Calculations with PET-OMAD-S in UPET provided the density and volume per atom for the 11 crystals of space group P-6m2 in the following table. From the formula alone follows the mean atomic mass, so this column is not a calculated result.

| crystal | mean atomic mass (u) | density (g/cm³) | volume per atom (Å³) |
|---|---|---|---|
| Ba2Ag2SeC | 96.90 | 6.6 | 24.3 |
| Na4MgInPb2 | 80.69 | 4.6 | 29.2 |
| NaBiS2 | 74.02 | 4.2 | 29.0 |
| Ba2TlPCl2 | 96.82 | 4.8 | 33.7 |
| Y5GaN6 | 49.86 | 5.2 | 16.0 |
| PtRu3 | 124.57 | 15.1 | 13.7 |
| Ba6BiSbN2 | 118.27 | 6.0 | 32.7 |
| Sn2SbI | 121.52 | 6.2 | 32.7 |
| SrTaSe2 | 106.63 | 6.9 | 25.5 |
| TiTaAlC | 66.95 | 8.0 | 13.8 |
| HfGaHg | 149.60 | 13.4 | 18.6 |

On the whole, the volume per atom runs against the density, with a higher density usually accompanied by a smaller volume per atom. Compared with Y5GaN6, SrTaSe2 has the higher density (6.9 g/cm³ against 5.2 g/cm³), but its volume per atom, 25.5 Å³, is larger than the 16.0 Å³ of Y5GaN6. The higher density of SrTaSe2 comes from the mean atomic mass, 106.63 u compared with 49.86 u for Y5GaN6. This outweighs its larger volume per atom. Of all entries, PtRu3 has the highest density (15.1 g/cm³) and NaBiS2 the lowest (4.2 g/cm³).